Below are 12 films that contain copper. The columns give their work function and surface energy. These values come from PBEsol calculations in VASP.

\begin{tabular}{lrrrr}
\hline
crystal & crystal structure & film & work function (eV) & surface energy (J/m²) \\
\hline
LaCu2Sn2(100) & P4/nmm & 6.7 Å & 4.022 & 1.12 \\
CuAg3Sn2(010) & Immm & 4.2 Å & 4.165 & 0.84 \\
Al2CuAg(110) & Pmmm & 10.2 Å & 4.475 & 1.08 \\
Al3CuRu(110) & I4mm & 8.8 Å & 4.513 & 1.44 \\
Al2CuRu(110) & Cmme & 8.6 Å & 4.726 & 1.86 \\
Al2CoCu(110) & P4/mmm & 6.0 Å & 4.774 & 1.80 \\
Al2CuIr(110) & P4/mmm & 10.5 Å & 4.883 & 1.61 \\
CuAu(110) & P4/mmm & 4.0 Å & 5.220 & 1.42 \\
CuP2(001) & P2\_1/c & 10.3 Å & 5.251 & 1.34 \\
InCuF4(100) & C2/m & 13.7 Å & 5.310 & 0.67 \\
CuAu2Pt3(100) & C2/m & 4.2 Å & 5.535 & 1.93 \\
CoCuO4(100) & Cmmm & 6.0 Å & 7.575 & 0.93 \\
\hline
\end{tabular}

Knowing the work function does not help to predict the surface energy for these crystals.